# Results for crystals of space group R32: density, mean nearest-neighbour distance and band gap

For 11 crystals of space group R32, the density, mean nearest-neighbour distance and band gap were calculated with LDA, using VASP. The results are given in the table below.

| crystal | density (g/cm³) | mean nearest-neighbour distance (Å) | band gap (eV) |
|---|---|---|---|
| Nb5Mo3 | 9.26 | 2.62 | 0.0 |
| Nb3CN2 | 8.26 | 2.21 | 0.0 |
| BaHfAl2O6 | 7.42 | 1.97 | 3.2 |
| ZrAl2PbO6 | 7.36 | 1.95 | 2.0 |
| SrHfAl2O6 | 7.00 | 1.94 | 3.8 |
| CaHfAl2O6 | 6.46 | 1.91 | 4.0 |
| MgHfAl2O6 | 6.43 | 1.89 | 3.9 |
| V3CN2 | 6.36 | 2.04 | 0.0 |
| BaZrAl2O6 | 5.95 | 1.98 | 3.1 |
| Mg5Pb | 4.04 | 3.15 | 0.0 |
| SiO2 | 2.09 | 1.61 | 5.5 |

The mean nearest-neighbour distance and the band gap mostly move in opposite directions. A crystal with a larger mean nearest-neighbour distance usually has a smaller band gap. One exception: BaHfAl2O6 has a larger mean nearest-neighbour distance than ZrAl2PbO6 (1.97 Å against 1.95 Å), while the band gap of BaHfAl2O6 is larger (3.2 eV against 2.0 eV). Of the crystals in the table, 7 contain oxygen. Their mean band gap is 3.6 eV, while the remaining crystals average 0.0 eV.

As a rule, the band gaps obtained with LDA are somewhat smaller than those found by measurement.